Films with (010) faces compared by mean nearest-neighbour distance and surface energy

Calculations with MACE-MPA-0+D3(BJ) in MACE gave the mean nearest-neighbour distance and surface energy of the 8 films with (010) faces in this table.

| crystal | crystal structure | film | mean nearest-neighbour distance (Å) | surface energy (J/m²) |
|---|---|---|---|---|
| Ga3AsP2(010) | Imm2 | 11.7 Å | 2.36 | 1.025 |
| ZnCdO2(010) | Cm | 3.4 Å | 1.94 | 0.861 |
| SiO2(010) | Pna2_1 | 14.1 Å | 1.61 | 2.028 |
| CaCl2(010) | Pnnm | 19.2 Å | 2.71 | 0.394 |
| Ge2SnN4(010) | P2_1/m | 6.4 Å | 1.83 | 1.687 |
| InCuSeS(010) | Cc | 4.1 Å | 2.34 | 0.539 |
| Li3AlGa2O6(010) | C2/m | 13.0 Å | 1.96 | 1.992 |
| YScInN3(010) | Imm2 | 9.4 Å | 2.27 | 1.420 |

Crystals with a larger mean nearest-neighbour distance mostly have a lower surface energy. YScInN3(010) and ZnCdO2(010) go against it. Although the mean nearest-neighbour distance of YScInN3(010) (2.27 Å) is larger than that of ZnCdO2(010) (1.94 Å), its surface energy (1.420 J/m²) is higher than the 0.861 J/m² of ZnCdO2(010). The mean nearest-neighbour distance ranges from 1.61 Å for SiO2(010) to 2.71 Å for CaCl2(010).